The table lists the Debye temperature and density of 8 crystals of space group P-3m1, calculated at the PET-OMAD-S level with UPET.

| crystal | elastic Debye temperature (K) | density (g/cm³) |
|---|---|---|
| Ca3Bi2 | 163 | 5.291 |
| ZnSn2Se3 | 210 | 6.393 |
| Sc3AuRh2 | 261 | 8.736 |
| Ba3Zn2Cd | 166 | 5.441 |
| ZrTaC2 | 583 | 10.465 |
| GaIn2Se3 | 206 | 6.377 |
| Ru3Si2 | 392 | 8.714 |
| Zn2PbN2 | 331 | 8.920 |

Of all entries, ZrTaC2 shows the highest density, 10.465 g/cm³, whereas the density of Ca3Bi2, 5.291 g/cm³, is the lowest. In general, the density is higher where the Debye temperature is higher, although the relation is not strict. One departure from the trend concerns Ru3Si2 and Sc3AuRh2: the Debye temperature of Ru3Si2 is higher (392 K versus 261 K), yet its density (8.714 g/cm³) is lower than that of Sc3AuRh2 (8.736 g/cm³).